Calculated density, mean nearest-neighbour distance and formation energy of crystals of four elements

The table lists 8 crystals of four elements with their density, mean nearest-neighbour distance and formation energy, calculated with revPBE in the unnamed plane-wave code.

```
crystal      structure  density (g/cm³)  mean nearest-neighbour distance (Å)  formation energy (eV/atom)
Sc2Fe3Ru3C2      P-4m2             7.65                                 2.14                     -0.2123
Fe4Ni3PdB8          Cm             7.37                                 1.97                     -0.2551
Sc2Pd3Ru3C2      P-4m2             8.58                                 2.24                     -0.2688
Sc2Co3Ru3C2      P-4m2             7.86                                 2.13                     -0.2863
Sc2Ni3Ru3C2      P-4m2             7.70                                 2.15                     -0.2988
Ti3W3SiGe2       P-62m            10.12                                 2.59                     -0.3688
SnPb3Se2S2        Pmmm             6.92                                 3.05                     -0.4705
KLaHf2S6        P4/mmm             4.84                                 2.69                     -1.5332
```

The highest formation energy in the table is found for Sc2Fe3Ru3C2 (-0.2123 eV/atom), the lowest for KLaHf2S6 (-1.5332 eV/atom). Crystals with a higher formation energy mostly have a smaller mean nearest-neighbour distance. Sc2Fe3Ru3C2 and Fe4Ni3PdB8 run against this. Sc2Fe3Ru3C2 has the higher formation energy (-0.2123 eV/atom against -0.2551 eV/atom), but its mean nearest-neighbour distance, 2.14 Å, is larger than the 1.97 Å of Fe4Ni3PdB8. A mean formation energy of -0.2666 eV/atom is found for the 4 crystals that contain ruthenium, against -0.6569 eV/atom for the rest.